The work function and density of states near the Fermi level shown here for 16 films that contain ruthenium were obtained by calculation, with r2SCAN as the method and VASP as the program. Before these calculations, the structures had been relaxed with a different method, PBE.

```
crystal,crystal structure,film,work function (eV),DOS within 0.2 eV of the Fermi level (states/eV per atom)
Ru2N(11-20),R-3m,4.1 Å,5.2,0.997
Ru3Re(0001),P6_3/mmc,6.5 Å,4.9,0.696
V2CoRuSi2(100),Pmn2_1,5.5 Å,4.7,0.989
AlAgRhRu(110),F-43m,4.4 Å,4.7,1.673
NiPd2RuGe2(001),P-4m2,6.5 Å,4.7,1.058
TiNbRu2(110),P4/mmm,6.6 Å,4.6,0.678
Al2CoCuRu2(100),Cmmm,4.1 Å,4.5,0.735
Al4CuRu(11-20),R-3m,8.2 Å,4.5,0.442
NiRuGe2(100),P2_1,14.3 Å,4.5,0.424
TiRu(110),CsCl type,4.4 Å,4.4,0.742
TaNbRu2(110),P4/mmm,4.3 Å,4.4,1.127
RhRu(11-20),R-3m,6.7 Å,4.3,1.463
TaRuN(100),P4/nmm,6.0 Å,4.2,0.651
BaRu2As2(101),I4/mmm,11.9 Å,4.2,0.592
RuMo(11-20),WC type,6.9 Å,4.1,1.136
TiRuSi(001),Pnma,10.9 Å,3.6,0.820
```

We see no systematic link between the work function and the density of states near the Fermi level among these crystals. Averaged over the 3 crystals that contain titanium, the work function comes to 4.2 eV. For the remaining crystals the mean is 4.5 eV.